# Table of band gap and electron affinity for films that contain zinc

The values in the table are computed ones: the band gap and electron affinity of 6 films that contain zinc, from rev-vdW-DF2 runs in CP2K. The crystal structures were relaxed beforehand with PBEsol, a different method from the one used for these values.

```
crystal           crystal structure   film  band gap (eV)  electron affinity (eV)
ZnSb2O6(100)               P4_2/mnm  9.4 Å           1.38                    7.04
ZnSnSbAs(11-20)                 R3m  8.5 Å           0.24                    4.50
ZnSe(10-10)                wurtzite  6.9 Å           1.79                    3.97
ZnCd2SeS2(100)                I-4m2  6.1 Å           1.52                    4.19
Zn3CdHgS5(11-20)                R3m  7.8 Å           1.69                    4.26
Zn3Hg2S5(11-20)                 R3m  3.9 Å           1.99                    3.95
```

The band gap spans the range from 0.24 eV for ZnSnSbAs(11-20) to 1.99 eV for Zn3Hg2S5(11-20). A smaller band gap is usually found in the crystals with a larger electron affinity, although not in every case.

Compare ZnSb2O6(100) with ZnSnSbAs(11-20). Although ZnSb2O6(100) has a larger electron affinity (7.04 eV versus 4.50 eV), its band gap is larger (1.38 eV versus 0.24 eV). The mean band gap is 1.73 eV among the 3 crystals that contain sulfur and 1.14 eV among the rest.